For 8 crystals that contain molybdenum, I ran r2SCAN+rVV10 calculations in VASP 6.6.1 and collected the volume per atom, formation energy and density in the table below.

```json
[
  {"crystal": "NbMo", "structure": "P4/mmm", "volume per atom (Å³)": 16.994, "formation energy (eV/atom)": 0.20, "density (g/cm³)": 9.227},
  {"crystal": "NbW2MoTe8", "structure": "P-6m2", "volume per atom (Å³)": 26.192, "formation energy (eV/atom)": -0.24, "density (g/cm³)": 8.334},
  {"crystal": "Mn3MoO6", "structure": "R-3", "volume per atom (Å³)": 11.422, "formation energy (eV/atom)": -2.11, "density (g/cm³)": 5.187},
  {"crystal": "PtMoSe4", "structure": "C2/m", "volume per atom (Å³)": 21.403, "formation energy (eV/atom)": -0.33, "density (g/cm³)": 7.848},
  {"crystal": "VMo3Te4Se4", "structure": "Cm", "volume per atom (Å³)": 23.087, "formation energy (eV/atom)": -0.51, "density (g/cm³)": 6.983},
  {"crystal": "Ti2MoSe6", "structure": "C2/m", "volume per atom (Å³)": 21.273, "formation energy (eV/atom)": -1.01, "density (g/cm³)": 5.772},
  {"crystal": "W3Mo", "structure": "P2/m", "volume per atom (Å³)": 15.664, "formation energy (eV/atom)": 0.00, "density (g/cm³)": 17.160},
  {"crystal": "WMoTe2SeS", "structure": "P3m1", "volume per atom (Å³)": 22.261, "formation energy (eV/atom)": -0.47, "density (g/cm³)": 8.032}
]
```

There is a tendency for the formation energy to be higher where the density is higher. W3Mo has a higher density than NbMo (17.160 g/cm³ vs. 9.227 g/cm³), yet the formation energy of W3Mo is lower: 0.00 eV/atom vs. 0.20 eV/atom. The mean density is 11.175 g/cm³ among the 3 crystals that contain tungsten and 7.003 g/cm³ among the others.